The distance to the site's neighbours, change in volume per atom and density of states near the Fermi level of 8 point defects in crystals that contain titanium were calculated with HSE06 in the unnamed plane-wave code and are tabulated below.

| crystal | crystal structure | defect | mean distance to neighbours (Å) | change in volume (%) | DOS within 0.4 eV of the Fermi level (states/eV per atom) |
|---|---|---|---|---|---|
| Ti4As3 | I-43d | Sc-doped, cell of 28 atoms | 2.783 | 1.263 | 0.540 |
| Ti7TaC4 | R3m | W-doped, cell of 48 atoms | 2.081 | -0.605 | 0.402 |
| Ti2Cu | I4/mmm | 20% Ni | 2.752 | -1.219 | 0.393 |
| TiS | NiAs type | 12.5% Se | 2.531 | 2.019 | 0.384 |
| Ti2N | I4_1/amd | S-doped, cell of 30 atoms | 2.230 | 3.407 | 0.321 |
| Ti2GaC | P6_3/mmc | 12.5% Si | 2.300 | 3.454 | 0.292 |
| TiN | rock salt | Cr-doped, cell of 32 atoms | 2.081 | -0.188 | 0.281 |
| Ti2O | CdI2 type | 11.1% N | 2.086 | 0.128 | 0.237 |

Density of states near the Fermi level and change in volume per atom are not clearly related in these crystals. Among these crystals the change in volume per atom is largest for Ti2GaC with 12.5% Si (3.454 %) and smallest for Ti2Cu with 20% Ni (-1.219 %).